For 11 crystals of space group R-3 that contain oxygen, band gap and formation energy were computed using HSE06 in VASP, and the results are collected below. No calculation lies behind the mean atomic mass. It is fixed by the composition in the formula.

```
crystal    band gap (eV)  mean atomic mass (u)  formation energy (eV/atom)
Sc6TeO12             5.5                  31.0                     −3.2590
La2AlInO6            5.9                  51.6                     −3.0284
La2MgGeO6            6.1                  47.1                     −3.0092
Ba2TaBiO6            3.6                  76.1                     −2.6225
ZrCdO3               4.8                  50.3                     −2.6004
Sr2ScBiO6            3.9                  52.5                     −2.5194
CdSiO3               4.2                  37.7                     −2.0967
BaSbO3               1.6                  61.4                     −2.0722
BaBiO3               1.0                  78.9                     −1.8392
ZnGeO3               4.4                  37.2                     −1.6791
CdSnO3               2.8                  55.8                     −1.4938
```

Between BaBiO3 (1.0 eV) and La2MgGeO6 (6.1 eV) lies the whole spread of band gap in this table. Broadly, where the mean atomic mass is higher, the band gap is smaller. Compare La2AlInO6 with CdSiO3. The mean atomic mass of La2AlInO6 is 51.6 u, that of CdSiO3 37.7 u, and yet the band gap of La2AlInO6 (5.9 eV) is larger than that of CdSiO3 (4.2 eV). Splitting the table, the 3 crystals that contain barium give a mean band gap of 2.1 eV, and the remaining ones 4.7 eV.